This table holds volume per atom and bulk modulus for 6 crystals of space group Pa-3 that contain tellurium. The values come from PBE calculations in VASP 6.6.1.

| crystal | volume per atom (Å³) | bulk modulus (GPa) |
|---|---|---|
| RuTe2 | 22.5 | 113.8 |
| PtTe2 | 24.9 | 92.4 |
| BeTe2 | 23.2 | 54.0 |
| MgTe2 | 29.9 | 38.0 |
| CaTe2 | 36.6 | 28.9 |
| SrTe2 | 41.8 | 24.7 |

Where the volume per atom is larger, the bulk modulus is mostly lower. Compare PtTe2 and BeTe2: the volume per atom is 24.9 Å³ against 23.2 Å³, the bulk modulus 92.4 GPa against 54.0 GPa, so PtTe2 combines a larger volume per atom with a bulk modulus that is higher. Series with one element replaced down its group: BeTe2 23.2 Å³, MgTe2 29.9 Å³, CaTe2 36.6 Å³, SrTe2 41.8 Å³. Each step raises the volume per atom. The largest volume per atom belongs to SrTe2, the smallest to RuTe2.